**Calculated lattice parameter a, Debye temperature and density of crystals with the cubic perovskite structure**

Listed below are the lattice parameter a, Debye temperature and density of 12 crystals with the cubic perovskite structure. All values were calculated with PET-MAD-S 1.6 in UPET 0.3.1.

```
crystal   a (Å)  elastic Debye temperature (K)  density (g/cm³)
NaMgF3   3.8854                            590             2.95
KMgF3    3.9752                            581             3.18
RbMgF3   4.0559                            482             4.15
CsCdCl3  5.2547                            222             4.02
RbPbI3   6.3225                            110             4.42
CsMgF3   4.1917                            402             4.83
MgAuF3   3.9375                            327             7.57
CsSnF3   4.7275                            242             4.85
SrSnO3   4.0614                            559             6.30
SrNbO3   4.0389                            542             5.76
BaNbO3   4.1021                            518             6.69
NaMoO3   3.8644                            648             4.80
```

The Debye temperature ranges from 110 K for RbPbI3 to 648 K for NaMoO3. The crystals with a higher Debye temperature mostly have a smaller lattice parameter a. SrSnO3 runs against this tendency: its Debye temperature is higher than that of MgAuF3 (559 K vs. 327 K), but its lattice parameter a is larger (4.0614 Å vs. 3.9375 Å). The 4 crystals that contain oxygen have a mean Debye temperature of 567 K, the others one of 370 K.